I calculated the formation energy, lattice parameter c and maximum atomic spin moment for 8 crystals of space group P6_3/mmc that contain carbon with PBE+U, using VASP, and put the results in the table below.

```
crystal      formation energy (eV/atom)   c (Å)  max. spin moment of an atom (μB)
Ba3Eu3Bi2C2                       -0.19  12.846                              6.66
Eu2LuNi7C2                        -0.15  14.313                              6.74
Eu3Pd7BC                          -0.42  15.431                              6.76
Eu3Ni7BC                          -0.16  14.311                              6.77
GdAl3C3                           -0.24  17.463                              6.88
Gd3Ni7BC                          -0.33  14.116                              6.95
Gd3NiPt6C2                        -0.33  14.797                              6.99
Gd3Pd7BC                          -0.47  15.100                              7.00
```

There is a general tendency for the formation energy to be lower where the maximum atomic spin moment is larger, with some exceptions. GdAl3C3 doesn't fit that tendency. Its maximum atomic spin moment is larger than that of Eu3Pd7BC (6.88 μB against 6.76 μB), yet its formation energy is higher (-0.24 eV/atom against -0.42 eV/atom).